**Computed values of formation energy, elastic constant C12 and lattice parameter a for crystals with the rock-salt structure**

My calculations with MACE-MPA-0 in MACE gave the formation energy, elastic constant C12 and lattice parameter a of the 14 crystals with the rock-salt structure shown in the table.

```
crystal,formation energy (eV/atom),C12 (GPa),a (Å)
TiN,-1.7785,92,4.24
TiSi,-0.4425,30,5.05
InTe,-0.3186,21,6.30
InAs,-0.0484,33,5.72
TiO,-2.5082,151,4.26
VN,-1.0415,187,4.07
NbC,-0.5519,170,4.50
ZrN,-1.7436,134,4.61
VC,-0.4499,169,4.16
BN,0.4824,312,3.49
InP,0.0045,49,5.53
EuO,-2.9314,55,5.08
BaO,-2.5939,39,5.59
TiC,-0.8786,110,4.33
```

I found the highest elastic constant C12 for BN, at 312 GPa, while the lowest belongs to InTe, at 21 GPa. In general I found that a larger lattice parameter a goes together with a lower elastic constant C12, but not in every case.

I noticed at least one case that does not fit. With 4.50 Å, the lattice parameter a of NbC is larger than the 4.24 Å of TiN, but the elastic constant C12 of NbC is higher, at 170 GPa against 92 GPa. The 4 crystals that contain nitrogen have a mean elastic constant C12 of 181 GPa, while the others have a mean of 83 GPa.